Below are 11 crystals that contain silicon with their density, formation energy and volume per atom. The values come from calculations with PBE, run in CP2K 2026.2.

```
crystal           density (g/cm³)  formation energy (eV/atom)  volume per atom (Å³)
TiSiGe2N4 (I-4)              4.24                      −0.307                  13.6
Hf2Si3Ge5 (R3m)              5.46                       0.220                  24.5
HfSiC2 (R3m)                 7.24                      −0.089                  13.2
Zr2Si3Ge4C (R3m)             5.15                       0.215                  18.4
Pd3PtSi4 (Pm)                8.55                      −0.541                  15.2
W2SiGe (P-6m2)              12.47                       0.123                  15.6
NbPt4MoSi6 (Pm)             10.34                      −0.629                  15.2
Si2GeSn (P3m1)               4.10                       0.163                  25.1
TiSi2SnO8 (Immm)             4.94                      −2.257                   9.8
SiSnC2 (I-42d)               5.36                       0.343                  13.2
SiGe2SnO8 (P3)               3.07                      −1.643                  18.9
```

Knowing the density does not help to predict the volume per atom in this set. Density equals mean atomic mass over volume per atom. If the mass is in u and the volume in Å³, the ratio times 1.6605 gives g/cm³. The density is highest for W2SiGe (12.47 g/cm³) and lowest for SiGe2SnO8 (3.07 g/cm³).